PBEsol calculations in VASP gave the shear modulus, Poisson's ratio, Debye temperature and volume per atom listed here for 13 crystals that contain selenium.

| crystal | structure | shear modulus (GPa) | Poisson's ratio | elastic Debye temperature (K) | volume per atom (Å³) |
|---|---|---|---|---|---|
| Cd3HgTe2SeS | Cm | 14.23 | 0.3637 | 163.1 | 30.321 |
| InAgTeSe | Pmm2 | 13.93 | 0.3698 | 165.5 | 30.061 |
| MgPbTeSe | Pmm2 | 21.89 | 0.2429 | 201.0 | 29.169 |
| CdPb3Te2Se2 | R3m | 20.83 | 0.3239 | 173.1 | 29.159 |
| Sr3CaSe4 | Pm-3m | 30.25 | 0.2346 | 280.3 | 28.821 |
| Sn3TeSeS | Cm | 29.85 | 0.2488 | 243.6 | 26.878 |
| Zn4Te3Se | Pmm2 | 24.85 | 0.2985 | 233.5 | 26.490 |
| Zn3Cd3Se5S | P3m1 | 19.79 | 0.3479 | 220.3 | 24.675 |
| Ga2AgAsSe2 | I-4m2 | 23.65 | 0.3318 | 239.0 | 23.846 |
| K4Li4Se3S | I4mm | 16.86 | 0.2409 | 289.0 | 23.125 |
| Sr3SeO2 | P-3m1 | 42.37 | 0.2486 | 350.3 | 20.630 |
| Pt4Se3S | Pm-3m | 33.97 | 0.3999 | 213.7 | 17.155 |
| Ni2SeS | R-3m | 44.23 | 0.3617 | 353.7 | 13.583 |

Cd3HgTe2SeS tops the table in volume per atom with 30.321 Å³, while Ni2SeS is at the bottom with 13.583 Å³. A larger volume per atom tends to go with a lower Debye temperature. Sr3CaSe4 and Pt4Se3S are an exception. With 28.821 Å³ against 17.155 Å³, Sr3CaSe4 has the larger volume per atom, yet its Debye temperature of 280.3 K is higher than the 213.7 K of Pt4Se3S. CdPb3Te2Se2 (29.159 Å³) and Sr3CaSe4 (28.821 Å³) hardly differ in volume per atom, but their Debye temperature is 173.1 K and 280.3 K. Mean volume per atom: 28.680 Å³ for the 6 crystals that contain tellurium, 21.691 Å³ for the others.